Effective electron mass and band gap across crystals of space group R3 that contain oxygen

For 19 crystals of space group R3 that contain oxygen I calculated the effective electron mass and band gap with PBE, using SIESTA, and collected the results in the table below. The mean atomic mass column needs no calculation at all, since the formula fixes it.

| crystal | mean atomic mass (u) | electron mass (mₑ) | band gap (eV) |
|---|---|---|---|
| ZnCdSiGeO6 | 37.4 | 0.224 | 1.52 |
| TiCd2SnO6 | 48.7 | 0.309 | 1.87 |
| Al3GaIn4O12 | 40.1 | 0.240 | 2.11 |
| AlBi3O6 | 75.0 | 1.524 | 2.19 |
| LuSc2AlO6 | 38.8 | 1.924 | 4.32 |
| AlGa3In4O12 | 44.4 | 0.185 | 1.67 |
| LiTa2AgO6 | 57.3 | 1.065 | 2.40 |
| Mg2Zn3CdO6 | 37.8 | 0.208 | 1.30 |
| YAl3O6 | 26.6 | 0.412 | 4.93 |
| Li2TaPO6 | 32.2 | 1.191 | 3.48 |
| Al2CdGeO6 | 33.5 | 0.280 | 2.42 |
| HfZn2PbO6 | 61.2 | 0.265 | 1.47 |
| YAlIn2O6 | 44.2 | 0.294 | 2.05 |
| LuAl6GaO12 | 29.9 | 0.377 | 4.44 |
| MgHf2ZnO6 | 54.3 | 0.437 | 4.14 |
| ScAl2GaO6 | 26.5 | 0.459 | 4.21 |
| Y2ScAlO6 | 34.6 | 1.103 | 4.63 |
| HfZn2SiO6 | 43.3 | 0.335 | 3.41 |
| LiNb2AgO6 | 39.7 | 1.949 | 2.50 |

Effective electron mass and band gap broadly move in the same direction in this set: a larger effective electron mass tends to come with a larger band gap. Compare LiNb2AgO6 with YAl3O6. Although LiNb2AgO6 has the larger effective electron mass, 1.949 mₑ against 0.412 mₑ, its band gap of 2.50 eV is smaller than that of YAl3O6, 4.93 eV. Another exception: AlBi3O6 has a larger effective electron mass than LuAl6GaO12 (1.524 mₑ against 0.377 mₑ), but its band gap is smaller, 2.19 eV compared with 4.44 eV. If you take the 3 entries that contain scandium, their band gap averages 4.39 eV. For the others the average is 2.62 eV.